**Computed minimum optical phonon frequency, maximum zone-centre phonon frequency without LO shift and mean nearest-neighbour distance for a set of crystals of space group I-4m2**

The table lists the minimum optical phonon frequency, maximum zone-centre phonon frequency without LO shift and mean nearest-neighbour distance of 13 crystals of space group I-4m2, calculated with SevenNet-l3i5 in SevenNet.

| crystal | min. optical phonon at Γ (cm⁻¹) | max. phonon at Γ, no LO shift (cm⁻¹) | mean nearest-neighbour distance (Å) |
|---|---|---|---|
| Ag2PdGeO4 | -315 | 610.86 | 2.06 |
| GeSb2Te2Se2 | -102 | 148.67 | 2.87 |
| Li2YInO4 | -58 | 492.99 | 2.22 |
| ErTaO4 | 22 | 682.14 | 2.02 |
| CoNi2Ru3Si3 | 34 | 342.65 | 2.37 |
| Zn5Te4Se | 42 | 190.80 | 2.63 |
| MgGaIn2 | 45 | 150.98 | 3.14 |
| AlGa4SbAs4 | 51 | 339.77 | 2.51 |
| Al3Ga2In2P7 | 54 | 412.26 | 2.42 |
| MgZn2Se3 | 58 | 294.53 | 2.51 |
| MgZn2O3 | 118 | 566.11 | 2.00 |
| ZrHfGe2O8 | 123 | 855.75 | 1.83 |
| YSc2InN4 | 145 | 502.67 | 2.27 |

At the two ends of the range in mean nearest-neighbour distance stand MgGaIn2, with 3.14 Å, and ZrHfGe2O8, with 1.83 Å. The maximum zone-centre phonon frequency without LO shift and the mean nearest-neighbour distance broadly move in opposite directions across the table. The trend does not hold for Ag2PdGeO4 against MgZn2O3. Although Ag2PdGeO4 has a higher maximum zone-centre phonon frequency without LO shift, 610.86 cm⁻¹ compared with 566.11 cm⁻¹, its mean nearest-neighbour distance of 2.06 Å is larger than the 2.00 Å of MgZn2O3.

Negative entries in the table denote imaginary phonon frequencies. Their presence indicates that the structure is not stable in this form.